**Worked example: mean nearest-neighbour distance, maximum zone-centre phonon frequency without LO shift and formation energy of crystals that contain boron**

In this exercise we work with 6 crystals that contain boron, whose mean nearest-neighbour distance, maximum zone-centre phonon frequency without LO shift and formation energy were computed at the MACE-MPA-0 level in MACE 0.3.16.

```
crystal    structure  mean nearest-neighbour distance (Å)  max. phonon at Γ, no LO shift (cm⁻¹)  formation energy (eV/atom)
MnFeB2        P2_1/m                                1.946                                   722                       -0.47
WMoB2          I-4m2                                2.105                                   604                       -0.45
Al2B3P3N2         Cm                                1.780                                   702                       -0.37
Ga3BP3N           Cm                                2.009                                   599                       -0.18
AuBS2          I-42d                                2.105                                   471                       -0.03
B4SbAsP2        Pmm2                                2.038                                   553                       -0.03
```

Next, set formation energy against maximum zone-centre phonon frequency without LO shift. On the whole, the crystals with a higher formation energy are those with a lower maximum zone-centre phonon frequency without LO shift. Compare Al2B3P3N2 with WMoB2. With -0.37 eV/atom against -0.45 eV/atom, Al2B3P3N2 has the higher formation energy, and still its maximum zone-centre phonon frequency without LO shift is higher: 702 cm⁻¹ against 604 cm⁻¹.